## Calculated minimum direct gaps of crystals that contain oxygen

This table contains minimum direct gaps of 14 crystals that contain oxygen. The values come from G0W0@PBEsol calculations run in VASP 6.6.1. The crystal structures were relaxed with PBEsol beforehand. Unlike the other columns, the mean atomic mass does not come from the calculations but from the formula.

```
crystal,mean atomic mass (u),minimum direct gap (eV)
ZrHfSn2O8 (P-4m2),52.93,4.97
Sr2ZrSnO6 (Pmm2),48.12,5.54
ZrHf3O8 (P-42m),62.89,6.24
Li4YSbO6 (C2),27.87,5.93
Li2O (Pn-3m),9.96,5.04
ScAl2BiO6 (P-3m1),40.39,3.64
ZrHfO4 (P-4m2),55.62,6.11
Nb2O5 (P2/m),37.97,3.65
HfSnO4 (P-4m2),60.20,3.39
Ba2HfTiO6 (P4/mmm),59.70,4.04
LaAl2GaO6 (R3),35.86,6.00
SnO2 (Fd-3m),50.24,3.75
TiO2 (P4_2/nmc),26.62,3.98
Si2SnO6 (C2),30.10,6.35
```

The largest minimum direct gap in the table belongs to Si2SnO6 (6.35 eV), the smallest to HfSnO4 (3.39 eV). No clear relation between minimum direct gap and mean atomic mass is seen in this table. ZrHf3O8 and Si2SnO6 are nearly matched in minimum direct gap, at 6.24 eV and 6.35 eV. Their mean atomic mass values, 62.89 u and 30.10 u, are not. Averaged over the 4 entries that contain zirconium, the minimum direct gap is 5.71 eV, compared with 4.58 eV for the rest. The results do not address whether each crystal can be made. Not all of them have been made, and some exist only on paper.